We calculated the formation energy, density and volume per atom of 9 crystals of three elements with r2SCAN in the unnamed plane-wave code. The table collects the results. Mean atomic masses are taken from the formulas, not from the calculations.

```
crystal	formation energy (eV/atom)	density (g/cm³)	volume per atom (Å³)	mean atomic mass (u)
Al3SiC2 (P6_3/mmc)	0.0996	3.12	11.785	22
CsTe2Se6 (R-3m)	-0.0911	4.44	35.807	96
ZnMoN2 (P-3m1)	-0.0959	7.79	10.095	47
PdTeSe (P2_13)	-0.2971	7.67	22.573	104
Tl4SeS3 (Fmm2)	-0.3487	7.50	27.460	124
YMgAu (P-62m)	-0.4697	7.74	22.171	103
MgCd3Se4 (R-3m)	-0.8510	6.28	22.397	85
TaVN2 (P-6)	-1.2757	10.32	10.454	65
Ta3NbO8 (Cm)	-2.7300	8.13	13.004	64
```

The formation energy ranges from -2.7300 eV/atom for Ta3NbO8 to 0.0996 eV/atom for Al3SiC2. A higher density mostly goes with a lower formation energy. Compared with MgCd3Se4, ZnMoN2 has the higher density (7.79 g/cm³ against 6.28 g/cm³), yet its formation energy is higher, at -0.0959 eV/atom against -0.8510 eV/atom.